Computed values of effective hole mass and minimum direct gap for crystals that contain sulfur

Calculations with r2SCAN+D3(BJ) in GPAW yield the effective hole mass and minimum direct gap of 6 crystals that contain sulfur, which the table collects. Only the mean atomic mass comes from the formula. It is not an outcome of the calculations.

```
crystal     structure  hole mass (mₑ)  minimum direct gap (eV)  mean atomic mass (u)
HfSeS          P2_1/m           0.314                      1.2                  96.5
ZrHf2SeS5        P3m1           0.333                      1.4                  76.4
Ga6Te2Se3S         Cm           0.349                      1.2                  78.5
Al2SeS             Cm           0.510                      2.7                  41.2
W2Mo2Se5S3         Cm           0.822                      1.4                  87.6
SO2              Aea2           1.884                      3.6                  21.4
```

Crystals with a larger minimum direct gap tend to have a lower mean atomic mass, though not without exception. W2Mo2Se5S3 and Ga6Te2Se3S go against this tendency: W2Mo2Se5S3 has the larger minimum direct gap of the two (1.4 eV against 1.2 eV), yet its mean atomic mass, 87.6 u, is higher than that of Ga6Te2Se3S, 78.5 u.